# Calculated maximum atomic spin moment, density of states near the Fermi level and degree of spin polarisation near the Fermi level of crystals that contain lead

Calculations with r2SCAN in the unnamed plane-wave code were carried out for 13 crystals that contain lead. The table gives the resulting maximum atomic spin moment, density of states near the Fermi level and degree of spin polarisation near the Fermi level. Prior to these calculations, all structures had been relaxed using PBEsol. Unlike the other columns, the mean atomic mass is not obtained from the calculations but from the composition.

| crystal | structure | mean atomic mass (u) | max. spin moment of an atom (μB) | DOS within 0.2 eV of the Fermi level (states/eV per atom) | degree of spin polarisation (%) |
|---|---|---|---|---|---|
| FePb | P2_13 | 132 | 2.8 | 0.64 | 43.5 |
| Sr2RuPbO6 | P4/mmm | 58 | 1.4 | 0.25 | 74.6 |
| YCo2Pb2 | I4/mmm | 124 | 1.4 | 0.82 | 49.5 |
| SrRu2PbO6 | I-42m | 59 | 1.1 | 0.27 | 75.3 |
| FeHgPb2O4 | P4/mmm | 92 | 2.9 | 0.11 | 12.4 |
| ZnCoPb2O4 | P4/mmm | 75 | 2.2 | 0.29 | 53.7 |
| LaTiPb4 | P6/mmm | 169 | 1.9 | 0.68 | 7.6 |
| CdCoPb2O4 | P4/mmm | 81 | 1.9 | 0.54 | 75.7 |
| ZnCoPb2S4 | P4/mmm | 83 | 1.7 | 0.39 | 74.2 |
| MgCoPb2O4 | P4/mmm | 70 | 0.4 | 0.27 | 18.1 |
| CoHgPb2O4 | P4/mmm | 92 | 1.5 | 0.43 | 68.5 |
| RuPbO3 | cubic perovskite | 71 | 1.1 | 0.28 | 49.5 |
| Mn2GaCo4Pb | R-3m | 78 | 3.2 | 0.56 | 5.6 |

In most cases, a crystal with a higher density of states near the Fermi level also has a higher mean atomic mass. ZnCoPb2O4 and FeHgPb2O4 run against this tendency. ZnCoPb2O4 has the higher density of states near the Fermi level of the two (0.29 states/eV per atom against 0.11 states/eV per atom), yet its mean atomic mass is lower (75 u against 92 u).